The table lists formation energies for 11 crystals that contain strontium, calculated with PBE in VASP 6.6.1. The mean atomic mass follows from the chemical formula and is therefore not an output of the calculations. It cannot be concluded from these calculations that all of these crystals can be made. Some exist only on paper.

| crystal | structure | mean atomic mass (u) | formation energy (eV/atom) |
|---|---|---|---|
| SrLi4Pb3N4 | I-42m | 66 | 0.02 |
| SrMg2 | Cmcm | 45 | -0.03 |
| BaSr4Al9 | R-3m | 52 | -0.26 |
| SrGaNi2Au | P4/nmm | 94 | -0.27 |
| SrNi4As6 | C2/c | 70 | -0.38 |
| SrAgAu4 | Cmmm | 164 | -0.44 |
| SrAu5 | P6/mmm | 179 | -0.46 |
| Sr2Ru2N3F3 | Fmm2 | 48 | -1.31 |
| BaSr2PbO | P4/mmm | 107 | -1.40 |
| BaSrTiRuO6 | P4_2/mmc | 47 | -2.46 |
| SrAl2SnO6 | Imm2 | 36 | -2.48 |

Of all entries, SrLi4Pb3N4 has the highest formation energy, 0.02 eV/atom, and SrAl2SnO6 the lowest, -2.48 eV/atom. Sorting the entries by formation energy does not produce any recognizable order in mean atomic mass. Mean formation energy: -2.11 eV/atom for the 3 crystals that contain oxygen, -0.39 eV/atom for the remaining crystals.